# Calculation results for point defects in crystals that contain sulfur, change in volume per atom and distance to the site's neighbours

Below are 9 point defects in crystals that contain sulfur. For each, the change in volume per atom and distance to the site's neighbours were calculated. The calculations used SevenNet-0 in SevenNet.

```json
[
  {"crystal": "Mg4ZnHgSe2S4", "crystal structure": "Cm", "defect": "N-doped, cell of 24 atoms", "change in volume (%)": -3.7, "mean distance to neighbours (Å)": 2.06},
  {"crystal": "TaNbS8", "crystal structure": "P422", "defect": "6.25% Se", "change in volume (%)": 1.3, "mean distance to neighbours (Å)": 2.29},
  {"crystal": "ScS", "crystal structure": "rock salt", "defect": "12.5% Se", "change in volume (%)": 1.9, "mean distance to neighbours (Å)": 2.72},
  {"crystal": "MnS", "crystal structure": "R-3m", "defect": "Sb-doped, cell of 28 atoms", "change in volume (%)": 3.6, "mean distance to neighbours (Å)": 2.78},
  {"crystal": "Zn6SeS5", "crystal structure": "P3m1", "defect": "Sb-doped, cell of 48 atoms", "change in volume (%)": 1.9, "mean distance to neighbours (Å)": 2.54},
  {"crystal": "MgZnSeS", "crystal structure": "P3m1", "defect": "25% Fe", "change in volume (%)": 0.1, "mean distance to neighbours (Å)": 2.45},
  {"crystal": "Al2CdS4", "crystal structure": "I-4", "defect": "10% Si", "change in volume (%)": 0.0, "mean distance to neighbours (Å)": 2.16},
  {"crystal": "Ag2HgSiS4", "crystal structure": "I-42m", "defect": "In-doped, cell of 32 atoms", "change in volume (%)": 0.1, "mean distance to neighbours (Å)": 2.60},
  {"crystal": "ZnHgS2", "crystal structure": "P3m1", "defect": "25% Ga", "change in volume (%)": -2.5, "mean distance to neighbours (Å)": 2.35}
]
```

The distance to the site's neighbours ranges from 2.06 Å for N-doped Mg4ZnHgSe2S4 to 2.78 Å for Sb-doped MnS. The distance to the site's neighbours tends to follow the change in volume per atom. It is mostly larger where the change in volume per atom is larger. Check TaNbS8 with 6.25% Se and MgZnSeS with 25% Fe for yourself. TaNbS8 with 6.25% Se has the larger change in volume per atom (1.3 %, against 0.1 % for MgZnSeS with 25% Fe), yet its distance to the site's neighbours (2.29 Å) is smaller than that of MgZnSeS with 25% Fe (2.45 Å).